Screening results: volume per atom, Young's modulus and elastic constant C33 for crystals that contain bismuth

Using the unnamed code with r2SCAN+rVV10, we computed the volume per atom, Young's modulus and elastic constant C33 for a set of 9 crystals that contain bismuth, listed in the table that follows.

```
crystal      structure  volume per atom (Å³)  Young's modulus (GPa)  C33 (GPa)
Ca4Bi2O         I4/mmm                  26.1                   85.2       91.3
SrBi2O6          P-31m                  15.8                  101.1       85.0
LaBiTe2O        P4/nmm                  29.0                   51.0       64.8
Bi5Sb3             R3m                  33.9                   51.3       39.0
Bi5AsTe3Se3       P3m1                  31.0                   54.8       38.5
Bi5SbTe3Se3       P3m1                  32.0                   51.5       34.6
InGe2BiS5         P3m1                  22.6                   42.2       33.2
Bi2Te2Se          R-3m                  33.0                   47.2       33.2
LaBiI2O2          P4mm                  25.4                   47.4       28.0
```

Crystals with a higher Young's modulus mostly have a higher elastic constant C33 as well, though the trend is not strict. Compare Bi5AsTe3Se3 with LaBiTe2O: the Young's modulus is higher for Bi5AsTe3Se3 (54.8 GPa against 51.0 GPa), while the elastic constant C33 is lower (38.5 GPa against 64.8 GPa). A nearly equal Young's modulus, 51.0 GPa for LaBiTe2O and 51.3 GPa for Bi5Sb3, does not mean a similar elastic constant C33: here it is 64.8 GPa against 39.0 GPa. Of all the crystals, 4 contain oxygen. Their mean elastic constant C33 is 67.3 GPa, against 35.7 GPa for the remaining ones. At the top of the range, the elastic constant C33 of Ca4Bi2O is highest, at 91.3 GPa. At the bottom sits LaBiI2O2, with 28.0 GPa.